For 10 point defects in crystals that contain iron we list here the change in volume per atom and distance to the site's neighbours, which were obtained from calculations with MACE-MPA-0, carried out in MACE 0.3.16.

```
crystal       crystal structure                      defect  change in volume (%)  mean distance to neighbours (Å)
ErYFe4                    F-43m  Zr-doped, cell of 24 atoms                 −1.21                             3.01
FePd3                Cu3Au type                      25% Mn                  0.87                             2.78
FeIr4                      I4/m  Al-doped, cell of 30 atoms                  0.36                             2.73
Fe3Ni4Pd3Pt2               P2/m  Co-doped, cell of 24 atoms                 −1.59                             2.61
Fe2CoNi2                     Cm                    7.14% Mn                  0.04                             2.54
Fe4AsP                     P4mm                    12.5% Zn                  0.08                             2.49
AlFeCo2                  P4/mmm                      25% Ge                 −0.17                             2.49
Fe4Co3Ni                  Im-3m  Mn-doped, cell of 32 atoms                 −0.34                             2.46
LaFe4P12                   Im-3                      25% Ni                  0.82                             2.32
Fe5SiB2                  I4/mcm                      10% Mn                 −0.34                             2.18
```

No clear connection between the distance to the site's neighbours and the change in volume per atom can be made out in this table. Among these crystals the distance to the site's neighbours is largest for Zr-doped ErYFe4, at 3.01 Å, and smallest for Fe5SiB2 with 10% Mn, at 2.18 Å.